Table of films with (100) faces with their surface energy and mean nearest-neighbour distance

The table lists the surface energy and mean nearest-neighbour distance of 16 films with (100) faces, calculated with PBEsol in VASP.

| crystal | crystal structure | film | surface energy (J/m²) | mean nearest-neighbour distance (Å) |
|---|---|---|---|---|
| Nb3MoCN2(100) | I4mm | 10.9 Å | 1.692 | 2.09 |
| WMo5(100) | C2/m | 7.7 Å | 3.393 | 2.57 |
| CoAg2Sn(100) | P4/nmm | 8.2 Å | 1.303 | 2.64 |
| PdPtGe2(100) | Pmn2_1 | 7.3 Å | 1.393 | 2.46 |
| AgAu3Pd2(100) | C2/m | 4.6 Å | 1.230 | 2.78 |
| PdPtSi2(100) | Pmn2_1 | 3.6 Å | 1.435 | 2.41 |
| Al2Ni(100) | Immm | 4.7 Å | 1.741 | 2.53 |
| NiPdSi2(100) | P2_1 | 9.0 Å | 1.115 | 2.35 |
| Sr2ScVO6(100) | I4/m | 5.5 Å | 0.860 | 1.93 |
| NiAs2(100) | Pnnm | 7.1 Å | 1.483 | 2.28 |
| BaSrO4(100) | Pmn2_1 | 7.6 Å | 0.462 | 1.85 |
| W2Mo3(100) | C2/m | 12.8 Å | 3.391 | 2.62 |
| CsCSN(100) | Pnma | 15.9 Å | 0.113 | 1.78 |
| ZrO2(100) | Pca2_1 | 7.9 Å | 1.363 | 2.02 |
| LaTe2(100) | Pma2 | 15.8 Å | 0.678 | 3.17 |
| LiAg3(100) | I4/mmm | 4.0 Å | 0.992 | 2.74 |

Knowing the surface energy of a crystal in this table tells us little about its mean nearest-neighbour distance. The mean nearest-neighbour distance ranges from 1.78 Å for CsCSN(100) to 3.17 Å for LaTe2(100).